# Point defects in crystals that contain nitrogen compared by change in volume per atom and distance to the site's neighbours

The table lists change in volume per atom and distance to the site's neighbours for 13 point defects in crystals that contain nitrogen, all calculated at the PET-OMat-S level with UPET.

| crystal | crystal structure | defect | change in volume (%) | mean distance to neighbours (Å) |
|---|---|---|---|---|
| B7P2N5 | R3m | 25% Te | 6.7 | 2.6435 |
| ZrHf2Ti4N7 | I4mm | 7.14% Cl | 6.3 | 2.6123 |
| Zr2Hf3N5 | R-3m | 6.67% Cl | 3.7 | 2.5882 |
| TiN | rock salt | S-doped, cell of 32 atoms | 3.7 | 2.3424 |
| MgSiN2 | R-3m | In-doped, cell of 28 atoms | 2.5 | 2.2274 |
| Ti2VCN2 | P-3m1 | Nb-doped, cell of 24 atoms | 2.4 | 2.1583 |
| Ge2N2O | Cmc2_1 | 6.25% P | 1.2 | 2.2699 |
| ZrN | rock salt | 12.5% C | 1.0 | 2.2885 |
| Sc3In2N5 | C2/m | C-doped, cell of 30 atoms | 0.7 | 2.3070 |
| HfTiN2 | Pmmm | C-doped, +0.5% biaxial strain in the (100) plane, cell of 32 atoms | 0.2 | 2.1615 |
| Si3Ge3N8 | P-6 | O-doped, cell of 28 atoms | 0.1 | 1.8199 |
| HfN | rock salt | Nb-doped, cell of 54 atoms | −0.1 | 2.3258 |
| Hf4CN | Cmmm | 12.5% V | −3.8 | 2.1122 |

Between O-doped Si3Ge3N8 (1.8199 Å) and B7P2N5 with 25% Te (2.6435 Å) lies the whole spread of distance to the site's neighbours in this table. A larger change in volume per atom tends to come with a larger distance to the site's neighbours in this set. Compare Nb-doped Ti2VCN2 with Nb-doped HfN. The change in volume per atom of Nb-doped Ti2VCN2 is 2.4 %, that of Nb-doped HfN −0.1 %, and yet the distance to the site's neighbours of Nb-doped Ti2VCN2 (2.1583 Å) is smaller than that of Nb-doped HfN (2.3258 Å).